Table of mean nearest-neighbour distance, density of states near the Fermi level and work function for films that contain tantalum

For each of 9 films that contain tantalum, the table gives the mean nearest-neighbour distance, density of states near the Fermi level and work function as calculated with PBEsol in GPAW.

```
crystal          crystal structure                     film  mean nearest-neighbour distance (Å)  DOS within 0.2 eV of the Fermi level (states/eV per atom)  work function (eV)
TiTaSi2Ge2(100)                 C2                    4.3 Å                               2.5455                                                        0.5               4.407
Ta2WMo(010)                   Immm                    6.9 Å                               2.7224                                                        0.9               4.873
TaNbAsP(100)                  Imm2                    5.0 Å                               2.4754                                                        0.7               4.711
Ta2GaC(10-10)             P6_3/mmc                    5.4 Å                               2.2678                                                        0.5               4.434
Ta2AlGa4In(100)                  –   8 Å, In at the surface                               2.7109                                                        0.5               4.460
TaC(001)                         –  11 Å, Ta at the surface                               2.1697                                                        0.4               3.700
TaNb2C3(001)                I4/mmm                   20.0 Å                               2.1800                                                        0.3               3.691
Zr2TiTaSi4(100)                  –   7 Å, Ta at the surface                               2.4974                                                        0.6               3.953
Ta2AsP(010)                   Imm2                    6.8 Å                               2.5048                                                        0.5               4.779
```

The mean nearest-neighbour distance and the work function tend to move together in this set: crystals with a larger mean nearest-neighbour distance usually have a larger work function. TiTaSi2Ge2(100) does not follow this: its mean nearest-neighbour distance is larger than that of TaNbAsP(100) (2.5455 Å against 2.4754 Å), yet its work function is smaller (4.407 eV against 4.711 eV). A pair with almost equal mean nearest-neighbour distance is Zr2TiTaSi4(100) and Ta2AsP(010), at 2.4974 Å and 2.5048 Å. Their work function differs clearly, at 3.953 eV and 4.779 eV. Of the crystals in the table, Ta2WMo(010) has the largest mean nearest-neighbour distance, at 2.7224 Å, and TaC(001) has the smallest mean nearest-neighbour distance, at 2.1697 Å.